Films that contain silver: minimum direct gap and surface energy

Listed below are 15 films that contain silver together with their minimum direct gap and surface energy, as calculated in GPAW 26.7.0 at the PBEsol level.

```
crystal            crystal structure    film  minimum direct gap (eV)  surface energy (J/m²)
InAgSe2(100)                  P4/nmm   7.9 Å                     0.34                   0.43
AlGaAg2As2I2(100)                 C2   6.1 Å                     1.43                   0.29
AgInTe2(11-20)                   R3m   4.4 Å                     0.99                   0.30
Ag2GeS3(100)                  Cmc2_1  11.7 Å                     1.05                   0.17
BaAg2SnSe4(010)                 I222   7.4 Å                     1.31                   0.23
Ag2Se(100)                      Cmcm   4.6 Å                     1.90                   0.36
CuAgS(100)                      Cmcm   5.9 Å                     1.62                   0.39
AlAgSe2(110)                   I-42d   8.4 Å                     1.80                   0.39
NaSc2AgO4(010)                  C2/m   8.0 Å                     2.75                   1.23
Na2Ag3Cl5(010)                  C2/m   5.9 Å                     2.00                   0.34
In2CuAgS4(100)                   I-4  11.2 Å                     1.06                   0.81
Ag3IBr2(110)                  I4/mmm   8.7 Å                     1.59                   0.16
TlAgSe2(11-20)                   R3m   4.3 Å                     0.97                   0.21
CuAgBrCl(11-20)                 P3m1   7.9 Å                     1.10                   0.05
AgCl(001)                  rock salt   8.2 Å                     2.49                   0.20
```

Knowing the surface energy of a crystal here tells us little about its minimum direct gap. Of the crystals listed, NaSc2AgO4(010) has the largest minimum direct gap (2.75 eV) and InAgSe2(100) the smallest (0.34 eV). Averaged over the 3 crystals that contain indium, the minimum direct gap is 0.80 eV. For the remaining crystals it is 1.67 eV.